**Crystals that contain oxygen compared by minimum direct gaps**

None of the numbers in this table were measured. They are the minimum direct gaps of 8 crystals that contain oxygen, computed with r2SCAN+rVV10 in VASP. The atomic positions and cell shapes come from an earlier relaxation with PBE, a different method from the one used for the values themselves. Only the mean atomic mass does not come from the calculations, since it is determined by the formula.

| crystal | structure | minimum direct gap (eV) | mean atomic mass (u) |
|---|---|---|---|
| Sc2Si2O7 | C2/m | 5.0 | 23.5 |
| Mg2ScVO6 | Cc | 2.5 | 24.1 |
| Na2TaNbO6 | Amm2 | 3.0 | 41.6 |
| LaAlO3 | cubic perovskite | 4.1 | 42.8 |
| LiTaO3 | Cmcm | 4.2 | 47.2 |
| CaNb2Sn3O9 | P-3m1 | 2.4 | 48.4 |
| ZnCdO2 | R3m | 0.3 | 52.4 |
| TiPbSO2 | P4/mmm | 0.4 | 63.8 |

The largest minimum direct gap belongs to Sc2Si2O7 (5.0 eV), while ZnCdO2 has the smallest (0.3 eV). On the whole, the mean atomic mass and the minimum direct gap move in opposite directions: where the mean atomic mass is higher, the minimum direct gap is usually smaller. Compare LiTaO3 and Mg2ScVO6: the mean atomic mass is higher for LiTaO3 (47.2 u, against 24.1 u), while the minimum direct gap is larger (4.2 eV, against 2.5 eV).